### Work function, mean nearest-neighbour distance and surface energy of films that contain titanium

Listed here are 20 films that contain titanium together with their work function, mean nearest-neighbour distance and surface energy, each obtained from an r2SCAN calculation in the unnamed code.

```
crystal           crystal structure    film  work function (eV)  mean nearest-neighbour distance (Å)  surface energy (J/m²)
Ti2AlGa(110)                   Pmmm  11.6 Å               4.335                                 2.77                  1.799
TiTa4Mo5(110)                P4/mmm   9.0 Å               4.681                                 2.71                  2.719
TiIr2WO8(010)                  Immm   9.7 Å               5.639                                 1.92                  1.760
Ti5WC6(100)                    C2/m   6.4 Å               4.002                                 2.12                  1.789
Hf2TiC3(110)                 I4/mmm   9.1 Å               4.087                                 2.20                  1.777
TiS(10-10)                NiAs type  11.3 Å               3.975                                 2.41                  1.140
TiSiGe(001)                    C2/c   8.6 Å               3.788                                 2.51                  1.778
TiIrO4(010)                    Cmmm   6.4 Å               6.166                                 1.90                  1.030
Ti4Al3(0001)                 P6_3/m   6.7 Å               4.386                                 2.74                  1.900
TiNbSi4(110)                   F222   6.2 Å               4.190                                 2.44                  2.493
Ti2N(110)                    rutile   6.9 Å               3.592                                 2.03                  2.610
Ti3CoPd2Ge3(010)               Amm2  22.9 Å               3.867                                 2.48                  2.054
ZrTiN2(110)                  P4/mmm   6.6 Å               2.279                                 2.15                  1.458
TiWPC(11-20)                    R3m   6.3 Å               4.246                                 2.17                  2.127
ZrTi2O(100)                    Cmmm  11.7 Å               3.927                                 2.14                  1.948
TiSi2(010)                     Immm  11.9 Å               4.397                                 2.61                  1.911
Ti3Sn(10-10)               P6_3/mmc   5.1 Å               4.464                                 2.75                  1.642
Ti2CN(010)                     C2/m   4.5 Å               3.737                                 2.08                  3.604
Ti2GaC(11-20)              P6_3/mmc   7.6 Å               3.072                                 2.21                  2.522
Ti2O3(0001)                    R-3c  11.5 Å               3.375                                 1.96                  1.847
```

The mean nearest-neighbour distance ranges from 1.90 Å for TiIrO4(010) to 2.77 Å for Ti2AlGa(110). Plotted against each other, the mean nearest-neighbour distance and the work function of these crystals scatter without a clear trend. A near match in mean nearest-neighbour distance (2.12 Å for Ti5WC6(100), 2.15 Å for ZrTiN2(110)) does not carry over to the work function, which is 4.002 eV for Ti5WC6(100) and 2.279 eV for ZrTiN2(110).